The following table contains densities of states near the Fermi level for 11 crystals that contain sulfur. The values were calculated with CP2K at the optB88-vdW level. The geometries used here had been relaxed with rev-vdW-DF2. Mean atomic masses are obtained from the formulas alone and were not calculated.

\begin{tabular}{lrrr}
\hline
crystal & structure & DOS within 0.2 eV of the Fermi level (states/eV per atom) & mean atomic mass (u) \\
\hline
Ti2SeS3 & P3m1 & 0.19 & 45.15 \\
TiMoSe2S2 & P3m1 & 0.33 & 60.98 \\
HfMoS4 & C2/m & 0.60 & 67.11 \\
TiWSeS3 & P3m1 & 0.28 & 67.81 \\
ZrWSeS3 & P3m1 & 0.29 & 75.04 \\
TiPbSe2S2 & P3m1 & 0.26 & 79.52 \\
HfWS4 & C2/m & 0.51 & 81.76 \\
TaWS4 & P-6m2 & 0.40 & 82.17 \\
CdSnSeS & Pm & 0.08 & 85.54 \\
HfWSeS3 & P3m1 & 0.26 & 89.58 \\
ReSeS & P6\_3mc & 0.76 & 99.08 \\
\hline
\end{tabular}

For these crystals, the density of states near the Fermi level cannot be judged from the mean atomic mass, as no clear trend is seen. Averaged over the 8 crystals that contain selenium, the density of states near the Fermi level is 0.31 states/eV per atom. For the other crystals the average is 0.50 states/eV per atom. The series TiWSeS3 0.28 states/eV per atom, ZrWSeS3 0.29 states/eV per atom, HfWSeS3 0.26 states/eV per atom differs only in one element, taken successively further down its group. No steady trend in the density of states near the Fermi level is seen.